The table below lists the band gap and effective electron mass of 8 crystals of four elements, calculated with PBE in CP2K. All calculations start from geometries relaxed with LDA. The mean atomic mass is derived from the formula alone and does not come from the calculations.

```
crystal     structure  band gap (eV)  electron mass (mₑ)  mean atomic mass (u)
In2BAsP2         Imm2           0.30                0.29                    63
InGaZnO4          R3m           1.30                0.20                    45
CaHfO2F2          R3m           5.64                3.68                    48
Sr2NbAlO6      P4/mmm           0.55                0.40                    39
Zr2TiGeO8        Pmm2           2.09                0.56                    36
BaSrTi2O6      P4/mmm           1.83                0.54                    42
Sr3Ti2SnO9      P-3m1           2.64                1.05                    41
Mg2CdHg2S5      I-4m2           1.00                0.14                    72
```

- Of the crystals in the table, CaHfO2F2 has the largest band gap (5.64 eV) and In2BAsP2 the smallest (0.30 eV).
- On the whole, the effective electron mass is larger where the band gap is larger, though the tendency is not strict.
- The tendency does not hold for InGaZnO4 and Sr2NbAlO6. Although the band gap of InGaZnO4 is larger (1.30 eV, compared with 0.55 eV), its effective electron mass of 0.20 mₑ is smaller than the 0.40 mₑ of Sr2NbAlO6.